### Calculated mean nearest-neighbour distance, formation energy and maximum zone-centre phonon frequency without LO shift for crystals of three elements

This table holds calculated mean nearest-neighbour distance, formation energy and maximum zone-centre phonon frequency without LO shift for 10 crystals of three elements. The method was PET-OMat-S+D3(BJ), run in UPET.

| crystal | mean nearest-neighbour distance (Å) | formation energy (eV/atom) | max. phonon at Γ, no LO shift (cm⁻¹) |
|---|---|---|---|
| InB7N8 (Cmm2) | 1.4913 | -0.8142 | 1546.67 |
| YGaN2 (P-4m2) | 2.0734 | -0.9467 | 591.24 |
| CdSiAs2 (I-42d) | 2.4345 | -0.0601 | 386.96 |
| TaSbCl8 (Cmmm) | 2.3913 | -1.2631 | 377.35 |
| CdSCl (P2_1/m) | 2.5144 | -0.8314 | 334.21 |
| Sn2Se3S (P2_1/m) | 2.6578 | -0.4156 | 287.00 |
| MgCdTe2 (P3m1) | 2.7921 | -0.5782 | 251.74 |
| GaInTe2 (P6_3mc) | 2.7000 | -0.2814 | 240.27 |
| Sb4Te5S (Pm) | 2.8973 | -0.1504 | 217.91 |
| In5BiSb4 (R3m) | 2.8431 | 0.0008 | 174.90 |

Of all the crystals here, In5BiSb4 has the highest formation energy: 0.0008 eV/atom. At the other end sits TaSbCl8, with -1.2631 eV/atom. On the whole, a crystal with a higher formation energy also has a larger mean nearest-neighbour distance. This is a tendency, not a law. CdSiAs2 is an exception. Its formation energy is higher than that of MgCdTe2 (-0.0601 eV/atom against -0.5782 eV/atom). Yet its mean nearest-neighbour distance is smaller: 2.4345 Å against 2.7921 Å.